For 15 crystals that contain strontium, I calculated Debye temperature and volume per atom with MACE-MPA-0 in MACE 0.3.16, and the table collects them. Unlike the other columns, the mean atomic mass follows from the formula alone.

```
crystal      structure  mean atomic mass (u)  elastic Debye temperature (K)  volume per atom (Å³)
SrGe2PbO6        Fm-3m                 53.61                          530.9                 11.77
Sr2TiNbO6       P4/mmm                 41.20                          583.8                 12.99
KSrTaNbO6        F-43m                 49.66                          532.8                 13.37
Sr2HfSnO6         C2/m                 56.84                          475.1                 13.77
SrCaSn2O6         Pmm2                 46.11                          491.1                 13.83
BaSrZrTiO6        Pmmm                 46.00                          554.0                 13.86
BaSrNb2O6       P4/mmm                 50.68                          479.2                 13.93
BaSrZrTiO6        Pmm2                 46.00                          498.9                 14.11
SrMgO2          P4/mmm                 35.98                          556.8                 14.40
Ba2SrHf3O9      P4/mmm                 69.45                          474.6                 14.64
BaSrZr2O6         Amm2                 50.34                          497.1                 15.13
Sr2TiMoS6         I4/m                 51.14                          314.8                 21.57
SrCa2PbO        P4/mmm                 78.20                          298.6                 25.10
BaSrMg4Bi4       P-3m1                115.81                          193.1                 33.64
K3Sr        Cu3Au type                 51.23                           97.1                 68.38
```

The highest Debye temperature in the table belongs to Sr2TiNbO6 at 583.8 K, and the lowest to K3Sr at 97.1 K. By and large, the mean atomic mass is lower for crystals whose Debye temperature is higher. SrGe2PbO6 goes against this: its Debye temperature is higher than that of SrCaSn2O6 (530.9 K against 491.1 K), yet its mean atomic mass is higher, 53.61 u against 46.11 u. For the 12 entries that contain oxygen, the mean Debye temperature comes to 497.7 K. The remaining crystals average 201.7 K.